**A table of minimum optical phonon frequency, density, bulk modulus and shear modulus for crystals that contain silicon**

Here we look at 14 crystals that contain silicon. For each one, SevenNet-0+D3(BJ) calculations in SevenNet 0.13.0 gave the minimum optical phonon frequency, density, bulk modulus and shear modulus shown in the table.

| crystal | min. optical phonon at Γ (cm⁻¹) | density (g/cm³) | bulk modulus (GPa) | shear modulus (GPa) |
|---|---|---|---|---|
| ZrSi5N8 (F-43m) | 204.13 | 4.40 | 308 | 88 |
| Si5SnN8 (F-43m) | 201.33 | 4.76 | 307 | 145 |
| CuSiH12N2O6 (P-1) | 112.07 | 2.59 | 48 | 26 |
| In2SiGeO7 (Cm) | 95.00 | 5.26 | 133 | 48 |
| SiCO4 (C222_1) | 94.05 | 2.84 | 53 | 58 |
| Si6GeC7 (R3m) | 90.67 | 3.67 | 217 | 121 |
| LaTaSi2O8 (I-4m2) | 89.81 | 5.88 | 191 | 64 |
| Zn4SiSnO8 (F-43m) | 83.08 | 5.86 | 167 | 43 |
| Ti5SiN8 (F-43m) | 79.66 | 4.38 | 243 | 88 |
| Ga4SiSnO10 (Amm2) | 78.37 | 5.43 | 182 | 65 |
| AlInSi2O7 (C2/m) | 54.11 | 4.31 | 155 | 58 |
| LuAlSi2O7 (C2/m) | 47.64 | 5.15 | 142 | 53 |
| TiSiO4 (P2) | 33.90 | 2.45 | 16 | 18 |
| HfTi2SiO8 (C2/m) | -118.26 | 5.81 | 217 | 108 |

Where the shear modulus is higher, the bulk modulus is usually higher too. One pair that goes against it is SiCO4 (shear modulus 58 GPa, bulk modulus 53 GPa) and Zn4SiSnO8 (shear modulus 43 GPa, bulk modulus 167 GPa). SiCO4 has the higher shear modulus, yet its bulk modulus is lower. Among these crystals, TiSiO4 has the lowest shear modulus (18 GPa) and Si5SnN8 the highest (145 GPa). In this table, a negative frequency stands for an imaginary one, which means the structure is not stable in this form. Whether all of these crystals can be made is beyond what such calculations show, and some are only known on paper.